### Work function, density of states near the Fermi level and mean nearest-neighbour distance across films that contain tantalum

The table below lists the work function, density of states near the Fermi level and mean nearest-neighbour distance of 8 films that contain tantalum, all calculated with PBE in Quantum ESPRESSO.

| crystal | crystal structure | film | work function (eV) | DOS within 0.2 eV of the Fermi level (states/eV per atom) | mean nearest-neighbour distance (Å) |
|---|---|---|---|---|---|
| HfTaO4(11-20) | R-3m | 3.5 Å | 2.781 | 0.405 | 1.978 |
| Ta2WCN2(010) | Amm2 | 9.2 Å | 4.441 | 0.570 | 2.036 |
| Ta3Nb2N5(11-20) | – | 7 Å, Nb at the surface | 4.001 | 0.532 | 2.154 |
| TaMo4(010) | Fmmm | 4.5 Å | 4.526 | 1.094 | 2.573 |
| Ta2RuRe(110) | Heusler | 4.5 Å | 4.385 | 0.732 | 2.607 |
| TaAlRu2(110) | P4/mmm | 8.8 Å | 4.651 | 0.600 | 2.612 |
| Ta2WMo2(100) | C2/m | 13.1 Å | 3.992 | 0.753 | 2.664 |
| TaNb3(110) | Fm-3m | 9.4 Å | 4.581 | 1.370 | 2.771 |

Of all the crystals listed, TaNb3(110) has the highest density of states near the Fermi level and HfTaO4(11-20) the lowest density of states near the Fermi level: 1.370 states/eV per atom and 0.405 states/eV per atom, respectively. As a rule, a higher density of states near the Fermi level goes along with a larger mean nearest-neighbour distance in this table, though it doesn't hold for every pair. TaMo4(010) and TaAlRu2(110) go against it. The density of states near the Fermi level of TaMo4(010) is higher than that of TaAlRu2(110) (1.094 states/eV per atom and 0.600 states/eV per atom), but the mean nearest-neighbour distance of TaMo4(010) is smaller: 2.573 Å compared with 2.612 Å.